Table of density, band gap and effective hole mass for crystals that contain lutetium

The table holds calculated density, band gap and effective hole mass. It covers 11 crystals that contain lutetium. The method is WC, and the program is SIESTA. Whether all of these crystals can be made is not shown by these calculations. Some have never been made.

```
crystal     structure  density (g/cm³)  band gap (eV)  hole mass (mₑ)
LuBSe3           R-3c              5.9           1.59             0.5
LuScO3           P3m1              7.6           3.56             0.8
LaLuO3         I4/mcm              8.3           2.26             0.8
LuYO3          I4/mcm              7.6           1.93             0.8
LaLuO3           P3m1              8.4           3.99             1.0
Lu2ScAlO6        C2/m              7.8           3.80             1.2
NaLuTi2O6        Amm2              5.7           2.29             1.4
K2LiLuCl6        R-3m              3.0           4.98             1.6
Rb2LiLuCl6       R-3m              3.5           5.07             1.7
Cs2LiLuCl6       R-3m              3.9           5.13             1.8
LuScV2O8        I-4m2              5.1           2.69             5.0
```

The density ranges from 3.0 g/cm³ for K2LiLuCl6 to 8.4 g/cm³ for LaLuO3 (P3m1). A larger effective hole mass tends to go with a lower density. LaLuO3 (P3m1) and LuBSe3 are one exception to this. The effective hole mass of LaLuO3 (P3m1) is larger (1.0 mₑ against 0.5 mₑ). Its density is higher (8.4 g/cm³ against 5.9 g/cm³). The tendency also fails for LuScV2O8 and K2LiLuCl6. LuScV2O8 has the larger effective hole mass of the two, with 5.0 mₑ compared to 1.6 mₑ. Its density of 5.1 g/cm³ is nevertheless higher than the 3.0 g/cm³ of K2LiLuCl6.